Crystals of space group Amm2 that contain silicon compared by density of states near the Fermi level and volume per atom

The values of density of states near the Fermi level and volume per atom in this table are calculated, not measured. They come from PBEsol runs in VASP 6.6.1 for 9 crystals of space group Amm2 that contain silicon.

| crystal | DOS within 0.2 eV of the Fermi level (states/eV per atom) | volume per atom (Å³) |
|---|---|---|
| Co2Pd4Si3 | 0.6 | 12.82 |
| CoPt5Si2Ge | 0.5 | 14.14 |
| Li4SiSnSb4 | 0.3 | 23.34 |
| Pd4Pt2Si3 | 0.2 | 14.09 |
| Co3Pd2MoSi3 | 0.7 | 12.26 |
| PdRu3Si4 | 0.5 | 13.20 |
| Ti3SiN2 | 0.6 | 13.33 |
| Si2Ge3Sn2C | 0.2 | 21.25 |
| HfCoSi4 | 0.5 | 13.74 |

In this table, the density of states near the Fermi level tends to be lower where the volume per atom is larger. Compare Li4SiSnSb4 with Pd4Pt2Si3. The volume per atom of Li4SiSnSb4 is larger, at 23.34 Å³ versus 14.09 Å³. Its density of states near the Fermi level, at 0.3 states/eV per atom versus 0.2 states/eV per atom, is higher all the same. The volume per atom is largest for Li4SiSnSb4, with 23.34 Å³. It is smallest for Co3Pd2MoSi3, with 12.26 Å³.

Not every crystal here is known to be makeable. Some of them exist only as calculations.